For 7 crystals of space group Imma we list here the formation energy, lattice parameter a and lattice parameter b, which were obtained from calculations with optB88-vdW, carried out in SIESTA.

| crystal | formation energy (eV/atom) | a (Å) | b (Å) |
|---|---|---|---|
| ZnGeSnO4 | −1.525 | 6.205 | 6.564 |
| ZnSnS2 | −0.477 | 6.943 | 6.984 |
| LaAlO3 | −3.668 | 5.405 | 7.635 |
| ZnCdSnO4 | −1.681 | 6.229 | 6.513 |
| ZrSnS4 | −1.161 | 7.443 | 7.341 |
| ZnSnSe2 | −0.274 | 7.279 | 7.349 |
| ZnSnO2 | −1.353 | 5.527 | 5.613 |

The lattice parameter a and the formation energy tend to go together: where the lattice parameter a is larger, the formation energy is mostly higher as well. A departure from this tendency is seen for ZnCdSnO4 and ZnSnO2. Of the two, ZnCdSnO4 has the larger lattice parameter a, 6.229 Å compared with 5.527 Å, whereas its formation energy, −1.681 eV/atom, is lower than the −1.353 eV/atom of ZnSnO2. The largest lattice parameter a in the table belongs to ZrSnS4 and the smallest to LaAlO3, the two values being 7.443 Å and 5.405 Å. Grouping the crystals shows a mean lattice parameter a of 5.841 Å for the 4 that contain oxygen, set against 7.222 Å for all the others.